Calculated maximum gap near the Fermi level, distance to the site's neighbours and change in volume per atom of point defects in crystals that contain silicon

Using LDA as implemented in CP2K 2026.2, we obtain the maximum gap near the Fermi level, distance to the site's neighbours and change in volume per atom of 10 point defects in crystals that contain silicon, shown in the table.

```
crystal  crystal structure                                           defect  max. gap near the Fermi level (eV)  mean distance to neighbours (Å)  change in volume (%)
Si7Ge3                  Cm                        P-doped, cell of 30 atoms                               0.535                            2.324                 -0.84
SiS2             CdI2 type                       Ge-doped, cell of 27 atoms                               1.053                            2.358                  0.91
SiGe                P2_1/m  25% Ga, −1.2% biaxial strain in the (001) plane                               0.283                            2.399                  0.43
SiGe4                 C2/m                                         16.7% Ga                               0.364                            2.392                  0.45
Si3Ge                P-6m2                                          1.85% P                               0.231                            2.361                 -0.17
VCoSi         half-Heusler                                           25% Ti                               0.453                            2.366                  1.99
Si                    R-3m   3.12% P, −2% biaxial strain in the (111) plane                               0.403                            2.306                 -0.26
SiC                   P3m1                       Sb-doped, cell of 40 atoms                               1.771                            2.045                  2.31
Si5Ge3                  Pm                        C-doped, cell of 32 atoms                               0.262                            2.002                 -4.08
ZnSiP2               I-42d                                           25% Sn                               1.178                            2.447                  4.38
```

The maximum gap near the Fermi level mostly increases along with the change in volume per atom: a larger change in volume per atom usually comes with a larger maximum gap near the Fermi level. The tendency does not hold for SiGe with 25% Ga and P-doped Si7Ge3. With a change in volume per atom of 0.43 %, SiGe with 25% Ga exceeds P-doped Si7Ge3 (-0.84 %) in this respect, but its maximum gap near the Fermi level of 0.283 eV is smaller than that of P-doped Si7Ge3, which is 0.535 eV. Of all crystals listed, Sb-doped SiC shows the largest maximum gap near the Fermi level, at 1.771 eV, while Si3Ge with 1.85% P shows the smallest, at 0.231 eV.